# Poisson's ratio, density and lattice parameter a of crystals of the CsCl type

We calculated the Poisson's ratio, density and lattice parameter a of 21 crystals of the CsCl type with MACE-MPA-0, using MACE 0.3.16. The results are shown in the table below. Unlike the other columns, the mean atomic mass needs no calculation of this kind. We can work it out from the formula alone.

```
crystal	Poisson's ratio	density (g/cm³)	mean atomic mass (u)	a (Å)
AlFe	0.234	5.894	41	2.86
ZnCu	0.362	8.226	64	2.96
LiPd	0.283	6.988	57	3.00
GaRu	0.301	10.113	85	3.04
MnPd	0.369	8.816	81	3.12
ZnAu	0.440	13.482	131	3.19
InRh	0.352	10.649	109	3.24
HfPd	0.388	12.847	142	3.33
LiIn	0.217	5.174	61	3.39
LiMg	0.240	1.277	16	3.44
RbF	0.349	4.210	52	3.45
YCu	0.291	5.930	76	3.49
GdMn	0.282	7.960	106	3.54
LuAg	0.285	10.338	141	3.57
YAu	0.324	10.100	143	3.61
AgPb	0.454	10.534	158	3.68
YHg	0.333	9.270	145	3.73
LaZn	0.285	6.364	102	3.76
CaHg	0.257	7.263	120	3.80
GdMg	0.248	5.398	91	3.82
LaHg	0.359	9.357	170	3.92
```

As a rule, crystals with a higher density also have a higher Poisson's ratio, though the rule does not hold in every case. GdMn does not follow this pattern. Its density of 7.960 g/cm³ is higher than the 4.210 g/cm³ of RbF, yet its Poisson's ratio, 0.282, is lower than that of RbF (0.349). The 3 crystals that contain lithium have a mean Poisson's ratio of 0.247, while the rest have a mean of 0.329. The crystal with the highest Poisson's ratio is AgPb (0.454), and the one with the lowest Poisson's ratio is LiIn (0.217).